# Worked example with point defects in crystals that contain zinc: maximum gap near the Fermi level, distance to the site's neighbours and change in volume per atom

In this example, GPAW 26.7.0 and PBEsol were used to calculate the maximum gap near the Fermi level, distance to the site's neighbours and change in volume per atom for 20 point defects in crystals that contain zinc, and the results are collected in the table below.

| crystal | crystal structure | defect | max. gap near the Fermi level (eV) | mean distance to neighbours (Å) | change in volume (%) |
|---|---|---|---|---|---|
| ZnCd3Se4 | P-43m | Al-doped, cell of 32 atoms | 0.6 | 2.437 | 1.3 |
| Zn6SeS5 | P3m1 | 6.67% As | 1.5 | 2.379 | 0.7 |
| ZnSiO3 | R32 | 12.5% Al | 3.3 | 1.925 | 0.6 |
| ZnCdTe2 | R3m | In-doped, cell of 28 atoms | 0.5 | 2.908 | 2.7 |
| ZnCd2HgS4 | P3m1 | Al-doped, cell of 32 atoms | 0.8 | 2.301 | −0.6 |
| Zn2TeSe | P-4m2 | 12.5% Sb | 0.7 | 2.547 | −0.2 |
| Zn2CdS3 | P3m1 | Cu-doped, cell of 36 atoms | 1.3 | 2.259 | −2.1 |
| K4ZnAs2 | R-3m | Au-doped, cell of 28 atoms | 0.6 | 2.432 | 0.1 |
| Mg2ZnO3 | P3m1 | 8.33% Al | 1.6 | 1.819 | −0.1 |
| ZnH8Br2N4 | C2/m | Si-doped, cell of 30 atoms | 2.3 | 1.491 | 12.3 |
| ZnSe2 | Pa-3 | Cl-doped, cell of 24 atoms | 0.7 | 2.650 | −0.3 |
| ZnIn2O4 | spinel | 25% Ge | 0.9 | 2.005 | −2.2 |
| CdZnS2 | Cmc2_1 | 25% Sb, −2% biaxial strain in the (10-10) plane | 0.4 | 2.744 | 0.5 |
| K3ZnH5 | I4/mcm | Cs-doped, cell of 36 atoms | 3.3 | 3.072 | 2.7 |
| ZnCd2Se3 | P3m1 | Al-doped, cell of 36 atoms | 0.4 | 2.472 | 1.2 |
| ZnO | zinc blende | 6.25% Cl | 0.6 | 2.397 | 4.2 |
| ZnTe | P6_422 | I-doped, cell of 24 atoms | 0.6 | 2.926 | 1.6 |
| Zn8Se3S5 | P3m1 | 6.67% P | 1.3 | 2.296 | 0.1 |
| Zn6TeSeS4 | R3 | Ag-doped, cell of 24 atoms | 1.4 | 2.530 | 0.8 |
| ZnCu2O4 | I4_1/amd | In-doped, cell of 28 atoms | 0.3 | 2.065 | 2.4 |

Looking down the column, Si-doped ZnH8Br2N4 has the largest change in volume per atom in the table (12.3 %), while ZnIn2O4 with 25% Ge has the smallest (−2.2 %). It is worth checking whether distance to the site's neighbours and change in volume per atom are related. For these crystals, no clear link can be seen.